Here we have 8 point defects in crystals that contain tungsten. Their outward shift of the neighbours and maximum shift of a host atom were computed with EAM, using LAMMPS.

| crystal | crystal structure | defect | mean outward shift of neighbours (Å) | max. shift of a host atom (Å) |
|---|---|---|---|---|
| TaW | CsCl type | W vacancy, cell of 31 atoms | −0.11 | 0.11 |
| W3Mo5 | Pmmm | Mo vacancy (site 2 of 4), cell of 31 atoms | −0.05 | 0.08 |
| WMo | Cmmm | Mo vacancy, cell of 31 atoms | −0.05 | 0.06 |
| ReW3 | Pm-3n | Re-on-W antisite, cell of 32 atoms | −0.01 | 0.04 |
| TaW2 | Fmmm | W-on-Ta antisite, −1.2% biaxial strain in the (001) plane, cell of 36 atoms | −0.01 | 0.03 |
| WMo3 | R-3m | Mo-on-W antisite, cell of 32 atoms | 0.00 | 0.01 |
| TaW6Mo | P2/m | Mo-on-Ta antisite, cell of 32 atoms | 0.00 | 0.02 |
| ZrW2 | cubic Laves | Zr vacancy, cell of 23 atoms | 0.01 | 0.01 |

The outward shift of the neighbours and the maximum shift of a host atom tend to move in opposite directions: where the outward shift of the neighbours is larger, the maximum shift of a host atom is mostly smaller. At one end of the outward shift of the neighbours range we find the Zr vacancy in ZrW2 with 0.01 Å, and at the other end the W vacancy in TaW with −0.11 Å.